Titanium-doped crystals that contain oxygen: distance to the site's neighbours and change in volume per atom

Here we list distance to the site's neighbours and change in volume per atom for 14 titanium-doped crystals that contain oxygen. The calculations used PET-OMat-S and were run in UPET 0.3.1.

| crystal | crystal structure | defect | mean distance to neighbours (Å) | change in volume (%) |
|---|---|---|---|---|
| ScAl3O6 | R3 | Ti-doped, cell of 40 atoms | 2.05 | −0.8 |
| ScAlO3 | R3c | Ti-doped, cell of 40 atoms | 2.04 | −0.5 |
| Nb4O5 | P4_2/nmc | Ti-doped, cell of 36 atoms | 2.09 | −0.7 |
| LiNbO3 | R3c | Ti-doped, cell of 40 atoms | 2.02 | 0.0 |
| CrCuGe2O6 | R3 | Ti-doped, cell of 40 atoms | 2.05 | 0.5 |
| Li2InFeO4 | I-4m2 | Ti-doped, cell of 32 atoms | 2.02 | 0.8 |
| VO2 | P4_2/mnm | Ti-doped, cell of 24 atoms | 1.97 | 0.4 |
| V2AlO4 | Imma | Ti-doped, cell of 28 atoms | 2.01 | 0.9 |
| LaAlO3 | R-3c | Ti-doped, cell of 40 atoms | 1.96 | 1.3 |
| AlGa2InO6 | R3 | Ti-doped, cell of 40 atoms | 2.03 | −1.2 |
| Sc2O3 | C2/m | Ti-doped, cell of 45 atoms | 2.03 | −0.8 |
| Ba3V2O8 | R-3m | Ti-doped, cell of 26 atoms | 1.82 | 1.0 |
| Ta3NbN4O4 | Cm | Ti-doped, cell of 48 atoms | 2.05 | −0.5 |
| AlFe2O4 | spinel | Ti-doped, cell of 28 atoms | 1.85 | 3.0 |

As a rule of thumb, a larger distance to the site's neighbours comes with a smaller change in volume per atom in this table. Some crystals do not follow it. One exception is Ti-doped CrCuGe2O6. It has a larger distance to the site's neighbours than Ti-doped AlGa2InO6 (2.05 Å against 2.03 Å), but its change in volume per atom is larger (0.5 % against −1.2 %).